Volume per atom and density for a set of crystals of two elements

For 12 crystals of two elements, the volume per atom and density were calculated with PBEsol+SOC, using the unnamed code, and are collected in the table below. The mean atomic mass is not a result of the calculations. It follows directly from the chemical formula.

```
crystal	mean atomic mass (u)	volume per atom (Å³)	density (g/cm³)
GaN (zinc blende)	42	11.38	6.11
RuOs (WC type)	146	13.64	17.73
Li2Se (antifluorite)	31	17.51	2.94
ScZn (CsCl type)	55	18.00	5.09
PtSe2 (CdI2 type)	118	19.85	9.84
GaP (zinc blende)	50	20.11	4.16
YCu (CsCl type)	76	20.14	6.29
ZnSe (zinc blende)	72	22.34	5.36
GaAs (zinc blende)	72	22.64	5.30
InAs (zinc blende)	95	28.20	5.59
GaSb (zinc blende)	96	28.62	5.55
TlBr (rock salt)	142	34.85	6.77
```

As a tendency, a higher density goes with a higher mean atomic mass. A few crystals may depart from it. An exception can be seen in GaN and GaAs. With a density of 6.11 g/cm³ against 5.30 g/cm³, GaN has the higher density, and still its mean atomic mass is lower: 42 u against 72 u for GaAs. The atoms of GaAs weigh more on average than those of GaN, yet GaAs is less dense. The reason is the volume per atom, which is 22.64 Å³ for GaAs and 11.38 Å³ for GaN.